This table holds lattice parameter b, mean nearest-neighbour distance and band gap for 6 crystals of space group Pm that contain sulfur. The values come from rev-vdW-DF2 calculations run in VASP.

```
crystal,b (Å),mean nearest-neighbour distance (Å),band gap (eV)
ReMo3TeSe2S5,3.256,2.45,0.000
Mo2TeSe2S,3.325,2.53,0.622
Ge5Sn3Se4S4,3.912,2.54,0.760
WMo3Te6SeS,3.460,2.61,0.658
Hf2TeSe2S,3.751,2.64,0.000
Sn4Te6SeS,4.189,2.88,0.000
```

Sorting the crystals by mean nearest-neighbour distance leaves the band gaps without a clear trend.